Using PBE in the unnamed plane-wave code, I worked out the lattice parameter a, Poisson's ratio and transverse speed of sound for 20 crystals with the half-Heusler structure, and these calculated values make up the table below.

| crystal | a (Å) | Poisson's ratio | transverse speed of sound (km/s) |
|---|---|---|---|
| TiNiSi | 5.58 | 0.25 | 4.25 |
| LiZnP | 5.75 | 0.18 | 3.76 |
| TiNiGe | 5.67 | 0.26 | 3.56 |
| ScHF | 5.09 | 0.35 | 3.14 |
| CaMgGe | 6.79 | 0.22 | 3.13 |
| TiNiSn | 5.95 | 0.27 | 3.09 |
| YHF | 5.42 | 0.32 | 2.81 |
| TaFeSb | 5.95 | 0.28 | 2.81 |
| TiPtSi | 5.90 | 0.32 | 2.79 |
| NbRuSb | 6.19 | 0.33 | 2.73 |
| ZrPtSi | 6.13 | 0.32 | 2.62 |
| TaRuSb | 6.19 | 0.32 | 2.49 |
| VRuSb | 6.04 | 0.37 | 2.40 |
| HfPtSi | 6.11 | 0.32 | 2.34 |
| YPtSb | 6.62 | 0.29 | 2.25 |
| ScAuSn | 6.51 | 0.29 | 2.25 |
| LuAuSn | 6.66 | 0.29 | 1.93 |
| MgAuSn | 6.51 | 0.32 | 1.81 |
| LuPtBi | 6.68 | 0.31 | 1.77 |
| LaPtBi | 6.97 | 0.32 | 1.74 |

TiNiSi comes out with the highest transverse speed of sound in the table, 4.25 km/s, whilst LaPtBi has the lowest transverse speed of sound, 1.74 km/s. In most cases a larger lattice parameter a goes with a lower transverse speed of sound. CaMgGe goes against this. Its lattice parameter a is larger than that of HfPtSi (6.79 Å against 6.11 Å), yet its transverse speed of sound is higher (3.13 km/s against 2.34 km/s).